### Films with (100) faces: net spin moment per atom, density of states near the Fermi level and work function

Below are 6 films with (100) faces. For each, the net spin moment per atom, density of states near the Fermi level and work function are given. The values come from optB86b-vdW calculations in VASP 6.6.1. The atomic positions and cells were relaxed with PBEsol before this step.

```
crystal          crystal structure                    film  net moment per atom (μB)  DOS within 0.2 eV of the Fermi level (states/eV per atom)  work function (eV)
TiVNiGe(100)                Pmn2_1                   6.3 Å                       0.3                                                       1.12               4.560
Co4Pd3(100)                   C2/m                  15.6 Å                       1.2                                                       1.04               4.904
Co3B(100)                     Pnma                   7.6 Å                       0.9                                                       1.02               4.923
MgMnGe(100)                 P4/nmm                   9.6 Å                       0.7                                                       0.69               4.397
MnAlGe(100)                 P4/nmm                   7.7 Å                       0.8                                                       0.67               4.706
MnCrAl2Ge2(100)                  –  8 Å, Cr at the surface                       0.7                                                       0.55               4.646
```

Sorting by density of states near the Fermi level gives no clear order in the work function. TiVNiGe(100) has the highest density of states near the Fermi level in the table, 1.12 states/eV per atom. MnCrAl2Ge2(100) has the lowest density of states near the Fermi level, 0.55 states/eV per atom.